### Computed formation energy, elastic constant C44 and Poisson's ratio: crystals that contain zinc

For this exercise we took 10 crystals that contain zinc and calculated their formation energy, elastic constant C44 and Poisson's ratio with MACE-MPA-0, using MACE 0.3.16. The results are in the table.

\begin{tabular}{lrrrr}
\hline
crystal & structure & formation energy (eV/atom) & C44 (GPa) & Poisson's ratio \\
\hline
ZnIn2O4 & spinel & -1.6667 & 68.33 & 0.3144 \\
CaZnO2 & P-6m2 & -2.1705 & 55.35 & 0.3464 \\
Y2ZnO4 & R3m & -2.9527 & 49.20 & 0.3391 \\
LiMg2Zn & Heusler & -0.1221 & 40.81 & 0.2210 \\
ZnCdO2 & P-4m2 & -1.3333 & 38.21 & 0.3866 \\
ZnBeSn2As4 & I-42m & -0.1846 & 36.20 & 0.3082 \\
YZn2 & cubic Laves & -0.3518 & 35.17 & 0.2580 \\
Zn2CdO3 & P3m1 & -1.3881 & 22.62 & 0.3777 \\
Zn4Cd3HgSe8 & R3m & -0.6019 & 14.61 & 0.3355 \\
Ca2Zn3O5 & R3m & -2.0322 & 8.37 & 0.4035 \\
\hline
\end{tabular}

The formation energy and the Poisson's ratio tended to move in opposite directions. Crystals whose formation energy was higher mostly had a Poisson's ratio that was lower. Not all crystals followed this. Compared with Y2ZnO4, ZnCdO2 had a higher formation energy, −1.3333 eV/atom against −2.9527 eV/atom, and still a higher Poisson's ratio, 0.3866 against 0.3391.

It was also useful to average by group. For the 6 crystals that contain oxygen, the mean formation energy came to −1.9239 eV/atom, compared with −0.3151 eV/atom for the remaining crystals. The highest formation energy in the table belonged to LiMg2Zn, with −0.1221 eV/atom, and the lowest to Y2ZnO4, with −2.9527 eV/atom.